Band gap and maximum atomic spin moment of crystals that contain oxygen: calculated values

The table below gives the band gap and maximum atomic spin moment of 13 crystals that contain oxygen, calculated with LDA+U in SIESTA 5.4.2. The calculations used crystal structures that had previously been relaxed with PBEsol. The column for mean atomic mass requires no calculation, since it follows from the formula.

```
crystal	structure	band gap (eV)	mean atomic mass (u)	max. spin moment of an atom (μB)
Li2MnO2F	Cc	0.833	19.97	3.7
MnCO3	R-3c	3.645	22.99	4.6
Ba3VMnO8	R3m	1.751	49.68	1.8
V2AsPO8	I-4	2.078	27.98	1.8
MnCuO2	P-1	1.021	37.62	3.7
Sr2TiMnO6	P4/mmm	0.000	37.40	2.8
BaMnO3	R-3m	1.198	48.05	3.0
LiCrO2	C2/m	2.612	22.73	2.7
Ni3P2O8	P2_1/c	3.202	28.16	1.7
BaMnO3	P6_3cm	1.496	48.05	3.0
VMnPb3O8	R3m	1.191	65.81	1.9
CuSiO3	R32	0.000	27.93	0.6
Ca2TiMnO6	P4/mmm	0.200	27.90	2.8
```

Across these crystals, the mean atomic mass and the maximum atomic spin moment vary without any clear relation to each other. The 9 crystals that contain manganese have a mean maximum atomic spin moment of 3.0 μB, the others one of 1.7 μB.